Volume per atom and effective hole mass of crystals that contain magnesium

For 20 crystals that contain magnesium, the table gives volume per atom and effective hole mass. The values come from PBEsol calculations that I run in the unnamed plane-wave code. I include the mean atomic mass for comparison, but it comes straight from the formula, not from the calculations.

| crystal | structure | volume per atom (Å³) | mean atomic mass (u) | hole mass (mₑ) |
|---|---|---|---|---|
| Mg3P2 | Ia-3 | 21.5 | 26.97 | 0.452 |
| Mg4TeSe2S | P2/m | 20.9 | 51.85 | 0.331 |
| MgZnS2 | P3m1 | 20.9 | 38.45 | 0.513 |
| MgZn3CdO5 | Cm | 12.5 | 41.28 | 0.429 |
| MgSiSbAs | I2_12_12_1 | 26.4 | 62.27 | 0.163 |
| Mg4Cd4TeSe3S4 | Imm2 | 26.0 | 64.98 | 0.386 |
| MgZnSiS4 | Imma | 18.5 | 35.14 | 1.038 |
| Mg3Si2GeP3N3 | P31m | 16.0 | 28.05 | 0.385 |
| Mg2ZnCdO4 | Pmm2 | 10.4 | 36.30 | 1.272 |
| MgSiSb2 | I-42d | 29.9 | 73.98 | 0.157 |
| Mg4As2Te | P-6m2 | 29.4 | 53.52 | 0.539 |
| MgSiAsP | I2_12_12_1 | 21.9 | 39.57 | 0.278 |
| MgZn5Te5S | P3m1 | 27.2 | 85.11 | 0.261 |
| Mg2SeS | R3m | 24.3 | 39.91 | 0.639 |
| Mg6ZnO7 | R-3m | 9.4 | 23.09 | 1.601 |
| Mg3Zn2O5 | I4/mmm | 9.5 | 28.37 | 0.841 |
| Ca2Mg4TeS5 | C2/m | 20.4 | 38.77 | 0.400 |
| MgSe | zinc blende | 26.2 | 51.64 | 0.494 |
| MgS | P6_3mc | 22.6 | 28.18 | 0.746 |
| Mg5Se2S3 | R3m | 24.0 | 37.56 | 0.733 |

The effective hole mass ranges from 0.157 mₑ for MgSiSb2 up to 1.601 mₑ for Mg6ZnO7. As a rule, though not a strict one, a crystal with a larger effective hole mass has a lower mean atomic mass. Mg2SeS and Mg3Si2GeP3N3 go against this: Mg2SeS has the larger effective hole mass (0.639 mₑ against 0.385 mₑ), yet its mean atomic mass is higher, 39.91 u against 28.05 u. Averaged over the crystals that contain oxygen, 4 in all, the effective hole mass is 1.036 mₑ. For the rest it is 0.470 mₑ.

Whether all of these crystals can be made is not something these calculations show, and some exist only on paper.